Table of distance to the site's neighbours, change in volume per atom and density of states near the Fermi level for point defects in crystals that contain aluminium

Calculations with HISS, performed in the unnamed code, provide the distance to the site's neighbours, change in volume per atom and density of states near the Fermi level of the 7 point defects in crystals that contain aluminium shown below.

```
crystal	crystal structure	defect	mean distance to neighbours (Å)	change in volume (%)	DOS within 0.4 eV of the Fermi level (states/eV per atom)
Al	I4/mmm	Be-doped, cell of 36 atoms	2.771	-1.226	0.30
Al2Cu	I4/mcm	3.12% Ni	2.865	-1.110	0.27
Ti2AlC	P6_3/mmc	V-doped, cell of 32 atoms	2.004	-1.107	0.26
NbAlRu2	Heusler	Fe-doped, cell of 32 atoms	2.615	-0.628	0.01
AlGa8Ni6	R-3	Ge-doped, cell of 30 atoms	2.375	-0.124	0.20
AlP	NiAs type	4.17% Si	2.574	0.638	0.08
MnAl12	Im-3	Re-doped, cell of 52 atoms	2.687	0.870	0.20
```

A higher density of states near the Fermi level tends to go with a smaller change in volume per atom, although the relation is not strict. Against this tendency, the change in volume per atom of Re-doped MnAl12 is larger than that of Fe-doped NbAlRu2, 0.870 % as opposed to −0.628 %, even though Re-doped MnAl12 has the higher density of states near the Fermi level of the two (0.20 states/eV per atom as opposed to 0.01 states/eV per atom). Among these crystals, Re-doped MnAl12 shows the largest change in volume per atom (0.870 %), while Be-doped Al shows the smallest (−1.226 %).